Table of distance to the site's neighbours and substitution energy for mercury-doped crystals

Entries: 9 mercury-doped crystals. For each, distance to the site's neighbours and substitution energy as calculated with r2SCAN (VASP).

| crystal | crystal structure | defect | mean distance to neighbours (Å) | substitution energy (eV) |
|---|---|---|---|---|
| AlIn2N3 | P3m1 | Hg-doped, cell of 24 atoms | 2.309 | 5.7 |
| ZnCd3Se4 | P-43m | Hg-doped, cell of 32 atoms | 2.681 | 1.2 |
| AlCdAsSe | R3m | Hg-doped, cell of 28 atoms | 2.668 | 2.4 |
| AlSb | Pa-3 | Hg-doped, cell of 32 atoms | 2.832 | 0.7 |
| Al2Ru | Fddd | Hg-doped, cell of 24 atoms | 2.723 | 3.0 |
| InAgS2 | I-42d | Hg-doped, cell of 32 atoms | 2.643 | 1.0 |
| Al2GaInN4 | P-42m | Hg-doped, cell of 32 atoms | 2.258 | 6.8 |
| Li2CdPb | Heusler | Hg-doped, cell of 32 atoms | 2.897 | -0.2 |
| ScGaCu2O4 | P-3m1 | Hg-doped, cell of 32 atoms | 2.291 | 4.9 |

Where the distance to the site's neighbours is larger, the substitution energy is mostly lower. Counterexample: distance to the site's neighbours of Hg-doped Al2Ru is larger than that of Hg-doped InAgS2 (2.723 Å, 2.643 Å), yet the substitution energy of Hg-doped Al2Ru is higher (3.0 eV, 1.0 eV).

The defects are neutral. Their energies refer to atoms exchanged with the pure elements.